The table below lists the surface energy and mean nearest-neighbour distance of 8 films with (001) faces, all of which were calculated with MACE-MPA-0 in MACE 0.3.16.

```
crystal      crystal structure    film  surface energy (J/m²)  mean nearest-neighbour distance (Å)
AlN(001)             rock salt   6.1 Å                  1.241                               2.0016
HfO2(001)             P4_2/mnm   8.0 Å                  2.036                               2.0104
Ta2VC3(001)               Immm  18.6 Å                  2.717                               2.1429
Ni3Pd2(001)               Immm  20.3 Å                  1.611                               2.5109
Al3Ru2(001)             I4/mmm  14.3 Å                  1.446                               2.5415
AgCl(001)            rock salt  22.2 Å                  0.144                               2.7953
ThBiSe(001)             P4/nmm   8.7 Å                  0.663                               3.1711
LaSb(001)            rock salt  13.1 Å                  0.476                               3.2264
```

At the upper end of the surface energy values stands Ta2VC3(001) with 2.717 J/m², and at the lower end stands AgCl(001) with 0.144 J/m². As a rule, though not without exceptions, the crystals with a higher surface energy are those with a smaller mean nearest-neighbour distance. One pair that departs from this trend is Ta2VC3(001) and AlN(001). Although the surface energy of Ta2VC3(001) is higher (2.717 J/m² compared with 1.241 J/m²), its mean nearest-neighbour distance of 2.1429 Å is larger than the 2.0016 Å found for AlN(001).